### Calculated formation energy and volume per atom for crystals of space group Imm2

The table below lists the formation energy and volume per atom of 12 crystals of space group Imm2, all calculated with SevenNet-0 in SevenNet 0.13.0.

```
crystal       formation energy (eV/atom)  volume per atom (Å³)
CaMgTi2O6                        -3.0145                10.957
Hf2Ti2NbC2N3                     -1.3898                11.040
TaNb5N6                          -0.9970                11.069
HfTaSnO6                         -2.4888                11.435
ZrHfTi2O8                        -3.2344                11.873
Co3Pd                             0.0670                12.225
FeCoPt                           -0.1370                12.888
IrRu3                            -0.0338                14.081
GaIn2N3                          -0.1034                14.578
Nb2GeS                           -0.6813                16.879
Si3GeSn2                          0.1119                25.428
AlIn2SbAs2                       -0.2389                29.633
```

No crystal in the table exceeds AlIn2SbAs2 in volume per atom (29.633 Å³), and none falls below CaMgTi2O6 (10.957 Å³). In most cases, the crystal with the larger volume per atom also has the higher formation energy. Compare Nb2GeS with Co3Pd. Although Nb2GeS has the larger volume per atom of the two (16.879 Å³ against 12.225 Å³), its formation energy of -0.6813 eV/atom is lower than the 0.0670 eV/atom of Co3Pd. A second exception is ZrHfTi2O8 compared with Hf2Ti2NbC2N3: the volume per atom of ZrHfTi2O8 is larger (11.873 Å³ against 11.040 Å³), yet its formation energy is lower (-3.2344 eV/atom against -1.3898 eV/atom).